# Mean nearest-neighbour distance, maximum zone-centre phonon frequency without LO shift and shear modulus across crystals of space group Ama2

For 7 crystals of space group Ama2 we now have mean nearest-neighbour distance, maximum zone-centre phonon frequency without LO shift and shear modulus, calculated at the PET-OMat-S level in UPET 0.3.1. They are all in the table.

\begin{tabular}{lrrr}
\hline
crystal & mean nearest-neighbour distance (Å) & max. phonon at Γ, no LO shift (cm⁻¹) & shear modulus (GPa) \\
\hline
NbV2Al & 2.51 & 331 & 22 \\
Mn2NiSn & 2.55 & 271 & 70 \\
MnFeNiPd & 2.57 & 264 & 25 \\
NbV2Ga & 2.51 & 250 & 33 \\
TaW3 & 2.64 & 246 & 102 \\
NbV2In & 2.63 & 243 & 30 \\
Nb2VSn & 2.65 & 225 & 35 \\
\hline
\end{tabular}

On the whole, crystals with a larger mean nearest-neighbour distance have a lower maximum zone-centre phonon frequency without LO shift, though not every pair follows this. Not every pair follows it. For Mn2NiSn the mean nearest-neighbour distance is 2.55 Å and for NbV2Ga it is 2.51 Å, but the maximum zone-centre phonon frequency without LO shift of Mn2NiSn (271 cm⁻¹) is higher than that of NbV2Ga (250 cm⁻¹).